The table below lists the transverse speed of sound, volume per atom and Fermi velocity of 8 crystals of space group P4/mmm, all calculated with PBE in the unnamed code.

```
crystal,transverse speed of sound (km/s),volume per atom (Å³),mean Fermi velocity (×10⁵ m/s)
Li2MgSb,3.0,19.71,8.207
HfWC2,3.8,11.35,7.581
HfNbC2,4.4,11.87,6.986
TiNbC2,5.7,10.76,6.178
Nb2SiC,4.1,14.19,5.645
AlCo2W,3.5,12.33,3.874
CoSnPF,2.3,17.67,3.859
NiSnPF,2.2,17.43,2.305
```

Across the table, the transverse speed of sound ranges from 2.2 km/s for NiSnPF to 5.7 km/s for TiNbC2. Crystals with a larger volume per atom tend to have a lower transverse speed of sound. Compared with NiSnPF, Li2MgSb has a larger volume per atom (19.71 Å³ vs. 17.43 Å³) and still a higher transverse speed of sound (3.0 km/s vs. 2.2 km/s), contrary to the trend. A mean transverse speed of sound of 4.7 km/s is found for the 3 entries that contain niobium, while the remaining entries give 3.0 km/s.